This table holds calculated band gap and formation energy for 18 crystals that contain magnesium. The method is PBEsol, and the program is GPAW. Mean atomic mass is given for reference. It is determined by the formula, not computed.

```
crystal          structure  mean atomic mass (u)  band gap (eV)  formation energy (eV/atom)
MgInAsSe               R3m                  73.3           0.55                       -0.65
Mg6SiTe2C            Fm-3m                  44.1           0.70                       -0.26
Mg3Zn2HgO6              Cm                  41.7           0.81                       -1.84
MgAgSb        half-Heusler                  84.6           0.00                       -0.26
Mg2ZnCdW4O16            C2                  50.7           3.08                       -2.21
Mg3ZnO4               Cmmm                  25.3           3.34                       -2.42
YMgIr                 Imma                 101.8           0.00                       -0.45
MgZn2                 Cmcm                  51.7           0.00                       -0.05
MgZnTe2             P6_3mc                  86.2           1.29                       -0.59
CaMgS2                Imma                  32.1           2.26                       -1.81
Mg4CdHgAs4              Pm                  71.0           0.16                       -0.39
Mg4AgAs3             P-6m2                  53.7           0.00                       -0.21
MgSn3O4             P2_1/m                  55.6           0.37                       -1.60
MgSnS2              P4/mmm                  51.8           0.00                       -0.88
MgHgSi2S5O              P1                  45.7           0.78                       -0.83
MgHg2               I4/mmm                 141.8           0.00                       -0.22
Mg8Se3S5              P3m1                  37.0           2.59                       -1.34
MgPbBi2             P4/mmm                 162.4           0.00                       -0.05
```

- If we group by whether the crystals contain zinc, the 5 that do average 1.70 eV in band gap, and the others 0.57 eV.
- Crystals with a larger band gap mostly have a lower formation energy.
- MgSnS2 and Mg6SiTe2C are one counterexample. The band gap of Mg6SiTe2C (0.70 eV) is larger than that of MgSnS2 (0.00 eV), but the formation energy of Mg6SiTe2C (-0.26 eV/atom) is higher than that of MgSnS2 (-0.88 eV/atom).
- Compare MgZnTe2 with MgSn3O4 as well. The band gap is larger for MgZnTe2 (1.29 eV) than for MgSn3O4 (0.37 eV), and still the formation energy of MgZnTe2 is higher: -0.59 eV/atom against -1.60 eV/atom.